Using the unnamed code at the r2SCAN level, we have calculated the maximum atomic spin moment, density and formation energy of 6 crystals that contain yttrium. The results are collected in the table below.

```
crystal     structure  max. spin moment of an atom (μB)  density (g/cm³)  formation energy (eV/atom)
GdY3Ga4O12         Pm                              6.92              6.7                     -2.9896
Gd3YSc4O12         Pm                              6.92              6.2                     -3.8224
GdY3Al4O12         Pm                              6.92              5.9                     -3.6289
GdYGe2           Amm2                              7.13              7.0                     -0.9497
BaY2NiO5         Immm                              1.63              6.1                     -3.0548
Gd3YCu2O8        Amm2                              6.91              7.7                     -2.8966
```

A higher formation energy is, for the most part, accompanied by a higher density. One exception is GdY3Al4O12 relative to Gd3YSc4O12. The formation energy is -3.6289 eV/atom for GdY3Al4O12 and -3.8224 eV/atom for Gd3YSc4O12, but the density of GdY3Al4O12, 5.9 g/cm³, is lower than the 6.2 g/cm³ of Gd3YSc4O12.